Take 12 films with (010) faces that contain tin. Their mean nearest-neighbour distance, density of states near the Fermi level and work function were worked out with PBEsol in the unnamed plane-wave code, and that is what the table shows.

```
crystal           crystal structure                     film  mean nearest-neighbour distance (Å)  DOS within 0.2 eV of the Fermi level (states/eV per atom)  work function (eV)
Rh2Sn(010)                     Pnma                    8.4 Å                                2.619                                                      0.891                4.65
Ni3Ag2Sn2(010)                   Cm                   10.0 Å                                2.495                                                      0.651                4.56
Ni3Sn3Bi(010)                    Cm                    6.1 Å                                2.550                                                      0.646                4.44
Ni8Si2GeSn(010)                   –  10 Å, Sn at the surface                                2.321                                                      0.631                4.53
NiSn(010)                      Pnma                    9.5 Å                                2.524                                                      0.526                4.60
Y2Al3SiSn(010)                   Cm                   10.3 Å                                2.723                                                      0.484                3.96
AuPdSn8(010)                   C222                   11.5 Å                                2.770                                                      0.437                4.09
AuSn2Sb2(010)                  Aea2                   19.7 Å                                2.769                                                      0.383                4.24
Al2Cu2Sn(010)                     –   9 Å, Sn at the surface                                2.551                                                      0.362                4.23
CuAg2Sn(010)                     Pm                   11.5 Å                                2.732                                                      0.334                4.55
SiGe3SnPb2C(010)               Amm2                    8.3 Å                                2.375                                                      0.319                4.29
Cu2SnTe3(010)                  Imm2                    6.4 Å                                2.539                                                      0.146                4.68
```

As far as this table goes, the work function and the density of states near the Fermi level have no clear connection. The 3 crystals that contain copper have a mean density of states near the Fermi level of 0.281 states/eV per atom, while the others average 0.552 states/eV per atom.